Calculated mean nearest-neighbour distance and density for crystals of space group Imm2

The table lists mean nearest-neighbour distance and density for 16 crystals of space group Imm2. All values were calculated with PBE+D3(BJ) in the unnamed code.

```
crystal     mean nearest-neighbour distance (Å)  density (g/cm³)
Li3AgAuF5                                 2.032              6.6
Mo3SnS8                                   2.426              4.9
Li3AgAuBr5                                2.704              5.6
Ga3AlN4                                   1.841              4.6
AlBN2                                     1.629              2.8
VWMo2S8                                   2.377              5.5
W3SnS8                                    2.428              6.8
InB3P2N2                                  1.715              3.4
NbMo3S8                                   2.409              5.0
TaWMo2S8                                  2.412              6.4
AlB3P4                                    1.912              2.2
CsRbO2                                    2.198              4.3
NbWMo2S8                                  2.410              5.7
AlIn3N4                                   2.007              6.3
Al2B2P3N                                  1.853              2.5
AlB3As4                                   2.007              3.9
```

- There is a tendency here. A higher density mostly means a larger mean nearest-neighbour distance.
- Compare Li3AgAuF5 with Mo3SnS8. Li3AgAuF5 has the higher density: 6.6 g/cm³ against 4.9 g/cm³. Its mean nearest-neighbour distance is smaller, though: 2.032 Å against 2.426 Å.
- AlIn3N4 versus NbMo3S8 is likewise an exception. Density: 6.3 g/cm³ for AlIn3N4, 5.0 g/cm³ for NbMo3S8. So AlIn3N4 has the higher density. Mean nearest-neighbour distance: 2.007 Å for AlIn3N4, 2.409 Å for NbMo3S8. So its mean nearest-neighbour distance is smaller.
- The mean nearest-neighbour distance ranges from 1.629 Å for AlBN2 to 2.704 Å for Li3AgAuBr5.
- Now a series with one element going down a group: VWMo2S8 2.377 Å, NbWMo2S8 2.410 Å, TaWMo2S8 2.412 Å. The mean nearest-neighbour distance rises at each step.